### Calculated formation energy and band gap for crystals that contain barium

This memo covers 13 crystals that contain barium. For each, formation energy and band gap were calculated with PBEsol, using Quantum ESPRESSO.

```
crystal              formation energy (eV/atom)  band gap (eV)
Ba2SbCl (R-3m)                          -1.6332          0.742
Ba2Pd5Pt5 (Cmmm)                        -0.4238          0.000
BaSrBi (Imm2)                           -0.7919          0.000
BaNa2MgP2O8 (P-3m1)                     -2.6469          4.987
BaMn2P2 (I4/mmm)                        -0.8360          0.000
BaCoO3 (P6_3/mmc)                       -1.9331          0.000
BaPd2As2 (C2/m)                         -0.7668          0.000
BaGeO3 (P2_12_12_1)                     -2.3326          3.663
BaSrBi6 (P4/mmm)                        -0.5090          0.000
Ba3Zr2SnO9 (P-3m1)                      -3.0244          3.909
BaTa2O6 (Pbam)                          -3.0940          2.909
Ba3Ru2O7 (I4/mmm)                       -2.0240          0.000
BaIn2SiGe (I4mm)                        -0.2767          0.000
```

In most cases, a larger band gap goes with a lower formation energy. Compare Ba2SbCl and Ba3Ru2O7. Band gap: 0.742 eV and 0.000 eV. Formation energy: -1.6332 eV/atom and -2.0240 eV/atom. So Ba2SbCl has the larger band gap but the higher formation energy.

BaIn2SiGe has the highest formation energy in the table, at -0.2767 eV/atom. BaTa2O6 has the lowest, at -3.0940 eV/atom. For crystals that contain oxygen (6 of them), the average formation energy is -2.5092 eV/atom. For the others it is -0.7482 eV/atom.